**A table of volume per atom and density for crystals that contain silicon**

Calculated volume per atom and density are given for 14 crystals that contain silicon, using PBEsol+D4 as implemented in GPAW 26.7.0. The mean atomic mass is not a calculated result but follows from the formula.

```
crystal             volume per atom (Å³)  mean atomic mass (u)  density (g/cm³)
SiC (wurtzite)                     10.29                 20.05              3.2
NiSi2 (fluorite)                   12.91                 38.29              4.9
CoSi2 (fluorite)                   12.37                 38.37              5.2
Ni3Si (Cu3Au type)                 10.33                 51.04              8.2
SiO2 (rutile)                       7.88                 20.03              4.2
Ti3Si (Fm-3m)                      14.79                 42.92              4.8
ZrSiS (P4/nmm)                     16.32                 50.46              5.1
Zr2AlSi (Amm2)                     18.11                 59.38              5.4
Mo3Si (Pm-3n)                      14.20                 78.98              9.2
RuSi (CsCl type)                   12.22                 64.58              8.8
MgSi (P4/mmm)                      16.61                 26.20              2.6
ZrSiTe (P4/nmm)                    20.72                 82.30              6.6
TiSi (Cmmm)                        13.90                 37.98              4.5
SiO2 (P6_422)                      13.98                 20.03              2.4
```

A higher mean atomic mass mostly goes with a higher density, though not in every case. For MgSi and SiO2 (rutile), the trend is reversed: 26.20 u against 20.03 u in mean atomic mass, but 2.6 g/cm³ against 4.2 g/cm³ in density, so the density of MgSi is lower.

More room per atom explains why MgSi is less dense than SiO2 (rutile) although its atoms are heavier. Its volume per atom is 16.61 Å³, compared with 7.88 Å³, and density is mean atomic mass over volume per atom. ZrSiTe and RuSi also deviate from this trend. Although ZrSiTe has the higher mean atomic mass (82.30 u against 64.58 u for RuSi), its density is lower, at 6.6 g/cm³ compared with 8.8 g/cm³. Because density is mean atomic mass over volume per atom, the larger volume per atom of ZrSiTe (20.72 Å³, against 12.22 Å³ for RuSi) makes it less dense than RuSi, even though its atoms are heavier. For Ni3Si and ZrSiS, the mean atomic masses almost coincide at 51.04 u and 50.46 u, while the densities are 8.2 g/cm³ and 5.1 g/cm³. Densities range from 2.4 g/cm³ for SiO2 (P6_422) to 9.2 g/cm³ for Mo3Si.